## Bulk modulus and formation energy in crystals that contain tin

This table covers 14 crystals that contain tin. Its columns give the bulk modulus and formation energy. The numbers come from r2SCAN calculations run in VASP. The mean atomic mass was not computed by the program. It is simply worked out from the formula.

```
crystal       structure  bulk modulus (GPa)  mean atomic mass (u)  formation energy (eV/atom)
SnC              P6_3mc              137.18                 65.36                       0.694
Si7Sn              Amm2               86.41                 39.41                       0.087
V6SnPb             Pm-3              173.66                 78.95                       0.035
MgSn3C4N8          R-3m               72.24                 33.78                      -0.040
MnNi6Sn           Fm-3m              180.77                 65.73                      -0.139
InNiSn     half-Heusler               96.29                 97.41                      -0.207
MgNi2Sn         Heusler              129.84                 65.10                      -0.252
Sn4TeS3           Pm-3m               55.70                 87.33                      -0.282
NiPt2Sn          P4/mmm              210.91                141.89                      -0.351
SnSe          rock salt               53.69                 98.84                      -0.412
BaAlSn            P-6m2               41.07                 94.34                      -0.565
Sn2SO3             R-3m               84.86                 52.91                      -1.355
GeSnO4             Cmmm              230.39                 42.56                      -1.858
KLaSn2O6         P4/mmm              168.66                 51.14                      -2.408
```

Which crystal has the highest bulk modulus? The answer is GeSnO4, with 230.39 GPa. The lowest bulk modulus is found for BaAlSn, with 41.07 GPa. Does the bulk modulus depend on the mean atomic mass here? The table gives no clear sign of it.